### Table: minimum direct gaps of crystals that contain sulfur

Listed below are the minimum direct gaps of 18 crystals that contain sulfur, as calculated with GLLB-SC in GPAW 26.7.0. The atomic positions and cell shapes were relaxed with PBE first. Keep in mind that the mean atomic mass comes from the chemical formula, not from the calculations.

| crystal | structure | mean atomic mass (u) | minimum direct gap (eV) |
|---|---|---|---|
| Pb6SeS5 | C2/m | 123.5 | 1.2 |
| Bi2TeS2 | I4_1md | 121.9 | 2.7 |
| HgPbS2 | P3m1 | 118.0 | 1.6 |
| MgPb4Se2S3 | Cm | 110.7 | 1.9 |
| Cd3HgSe2S2 | Pm | 95.0 | 1.0 |
| Cd2HgS3 | P6_3mc | 86.9 | 1.2 |
| BiSbS3 | Cc | 85.4 | 2.8 |
| ZnCd3Se3S | Pm | 83.9 | 1.5 |
| HfS2 | Pa-3 | 80.9 | 1.7 |
| Tl2SnAs2S6 | P-3 | 79.1 | 2.1 |
| Ba2Hf2SO5 | Pmmm | 74.4 | 4.5 |
| Ba2S3 | I4_1md | 74.2 | 3.3 |
| InS | Pnnm | 73.4 | 2.8 |
| TaCu3S4 | P-43m | 62.5 | 3.6 |
| Zn3CdS4 | P3m1 | 54.6 | 2.8 |
| LiAgGeS3 | P2_1 | 47.3 | 2.9 |
| Mg3CdS4 | P-43m | 39.2 | 4.7 |
| Cd2SeSO8 | Amm2 | 38.7 | 4.6 |

Mg3CdS4 has the largest minimum direct gap of all entries (4.7 eV), while Cd3HgSe2S2 has the smallest (1.0 eV). On the whole, a higher mean atomic mass tends to come with a smaller minimum direct gap.

This does not hold for Bi2TeS2 and ZnCd3Se3S. The mean atomic mass of Bi2TeS2 is higher (121.9 u against 83.9 u), but its minimum direct gap of 2.7 eV is larger than the 1.5 eV of ZnCd3Se3S. The tendency also breaks down for Ba2Hf2SO5 and Zn3CdS4. Although Ba2Hf2SO5 has a higher mean atomic mass than Zn3CdS4, 74.4 u versus 54.6 u, its minimum direct gap of 4.5 eV is larger than the 2.8 eV of Zn3CdS4. Compare Pb6SeS5 and Bi2TeS2: with a mean atomic mass of 123.5 u and 121.9 u, they are very close, yet the minimum direct gap is 1.2 eV for one and 2.7 eV for the other. Among the entries, 3 crystals contain mercury. Their minimum direct gap averages 1.3 eV, and that of the other crystals 2.9 eV.

A calculation of this kind doesn't tell us whether a crystal can be made. Some of the crystals listed here exist only on paper.